# Computed values of band gaps for crystals of two elements

VASP 6.6.1 calculations at the r2SCAN+rVV10 level were carried out for 11 crystals of two elements, and the resulting band gaps are tabulated below. All crystal structures had first been relaxed with LDA before the values were calculated. Mean atomic masses are obtained from the formulas alone and were not calculated.

| crystal | band gap (eV) | mean atomic mass (u) |
|---|---|---|
| SiO2 (P4_12_12) | 6.317 | 20 |
| GeO2 (I4/mmm) | 3.254 | 35 |
| InCu3 (P-3m1) | 0.000 | 76 |
| SiO2 (rutile) | 6.606 | 20 |
| WB (I4_1/amd) | 0.000 | 97 |
| WMo2 (Cmmm) | 0.000 | 125 |
| Si5Sn (C2/m) | 0.259 | 43 |
| Ta3Mo5 (Im-3m) | 0.000 | 128 |
| Hf4Nb3 (Imm2) | 0.000 | 142 |
| HfO2 (P4_2/nmc) | 5.194 | 70 |
| TiO2 (I4_1/amd) | 2.586 | 27 |

Crystals with a higher mean atomic mass tend to have a smaller band gap. This tendency is not followed by HfO2 and TiO2. Although HfO2 has the higher mean atomic mass (70 u against 27 u), its band gap is larger (5.194 eV against 2.586 eV). For the 5 crystals that contain oxygen, the band gap averages 4.791 eV, whereas the remaining crystals average 0.043 eV.